# Work function, surface energy, density of states near the Fermi level and mean nearest-neighbour distance computed for films that contain platinum

Below are work function, surface energy, density of states near the Fermi level and mean nearest-neighbour distance of 10 films that contain platinum. All values were calculated in the unnamed plane-wave code with r2SCAN.

| crystal | crystal structure | film | work function (eV) | surface energy (J/m²) | DOS within 0.2 eV of the Fermi level (states/eV per atom) | mean nearest-neighbour distance (Å) |
|---|---|---|---|---|---|---|
| Pt3Rh(111) | Cu3Au type | 6.7 Å | 5.6 | 1.9 | 2.1 | 2.730 |
| Pd2Pt7(0001) | P-31m | 20.3 Å | 5.7 | 1.6 | 1.9 | 2.765 |
| Ni2PtRu3(100) | Pmma | 5.6 Å | 4.9 | 2.6 | 1.5 | 2.516 |
| Pt3O4(111) | Pm-3n | 8.1 Å | 5.5 | 1.7 | 0.8 | 1.944 |
| Pt4B(0001) | R-3m | 10.5 Å | 5.5 | 1.3 | 0.7 | 2.285 |
| ThPt2B2C(100) | I4/mmm | 7.6 Å | 4.4 | 2.2 | 0.6 | 1.904 |
| PtAs(10-10) | NiAs type | 6.7 Å | 5.0 | 0.6 | 0.6 | 2.551 |
| BaPtSi3(100) | I4mm | 4.4 Å | 3.4 | 0.8 | 0.5 | 2.615 |
| Al6NiCuPt2(11-20) | P3m1 | 8.3 Å | 4.8 | 1.5 | 0.3 | 2.457 |
| PtSi(110) | Pnma | 7.6 Å | 4.9 | 1.5 | 0.3 | 2.357 |

Crystals with a higher density of states near the Fermi level mostly have a larger work function. The trend does not hold for ThPt2B2C(100) and PtSi(110). ThPt2B2C(100) has the higher density of states near the Fermi level, 0.6 states/eV per atom against 0.3 states/eV per atom, but its work function is smaller, 4.4 eV against 4.9 eV.